**Mean nearest-neighbour distance and density across crystals of space group P1**

Below are mean nearest-neighbour distance and density of 14 crystals of space group P1. None of the values is measured. They were computed in MACE with MACE-MPA-0. The formula determines the mean atomic mass. No calculation was involved.

```
crystal     mean atomic mass (u)  mean nearest-neighbour distance (Å)  density (g/cm³)
NiPd5Sn8                   110.0                                2.720            8.803
Ta3NbO10                    56.8                                1.900            7.565
HfSn3Se8                    97.2                                2.702            6.319
ZnBeTeSe                    70.2                                2.392            5.015
Ga2Ag2SeS3                  66.3                                2.361            4.671
LaYSiGeO7                   40.0                                1.808            4.545
Ag4SiGeS6                   60.4                                2.293            4.482
Mg3Zn2CdO6                  34.3                                2.003            4.417
Mg2InCuSe4                  67.9                                2.520            4.295
TiV7O16                     27.5                                1.844            4.202
SiGeN2O                     28.9                                1.714            3.633
SiGe3O8                     31.2                                1.708            2.698
SiCO4                       17.3                                1.455            2.307
SiO2                        20.0                                1.628            1.896
```

The highest density belongs to NiPd5Sn8, at 8.803 g/cm³. The lowest belongs to SiO2, at 1.896 g/cm³. Sorting by mean atomic mass roughly sorts by density too. The crystals with a higher mean atomic mass mostly show a higher density. Mg2InCuSe4 goes against this trend. Its mean atomic mass is higher than that of Ta3NbO10, 67.9 u against 56.8 u. Yet its density is lower, 4.295 g/cm³ against 7.565 g/cm³. Mg2InCuSe4 is less dense than Ta3NbO10. This holds despite its heavier atoms. The volume per atom of Mg2InCuSe4 is 26.236 Å³. For Ta3NbO10 it is 12.476 Å³. Since density is mean atomic mass divided by volume per atom, this explains the result. A mean density of 3.260 g/cm³ holds for the 6 crystals that contain silicon. The remaining ones average 5.661 g/cm³.

These are calculated crystals. Some have not been made and exist only on paper. The calculations do not show which can be.